For 14 crystals of space group I4/mmm that contain indium I have put together the volume per atom and formation energy below. None of these numbers are measured. They come from PBE calculations run in VASP 6.6.1. I should add that the mean atomic mass was not calculated in the runs. You get it from the formula alone.

```
crystal       volume per atom (Å³)  formation energy (eV/atom)  mean atomic mass (u)
InBi2N3                       16.3                        0.62                    96
In2Cu                         21.1                        0.10                    98
In5Cu2                        22.0                        0.08                   100
In2Ni                         19.6                        0.03                    96
Zr6In16Fe7                    19.9                        0.02                    96
TiIn2                         21.7                        0.02                    93
In2Ag                         23.4                        0.02                   113
PrMn4In8                      21.2                        0.01                    98
Er4V4In7                      23.0                       −0.08                   112
Nd12InCd2Fe2                  30.0                       −0.10                   128
Dy12In3Co2                    27.2                       −0.27                   142
Na5In3O4                      17.7                       −0.92                    44
Sc5In2N7                      12.0                       −1.24                    39
BaSrTaInO6                    14.6                       −2.60                    62
```

Nd12InCd2Fe2 has the largest volume per atom in the table, at 30.0 Å³. The smallest volume per atom belongs to Sc5In2N7, at 12.0 Å³. On the whole, the volume per atom goes up with the mean atomic mass: where the mean atomic mass is higher, the volume per atom is mostly larger too. The tendency does not hold for InBi2N3 and TiIn2. Although InBi2N3 has a higher mean atomic mass (96 u against 93 u), its volume per atom (16.3 Å³) is smaller than that of TiIn2 (21.7 Å³).

With PBE, expect volumes slightly above measured values and densities slightly below them.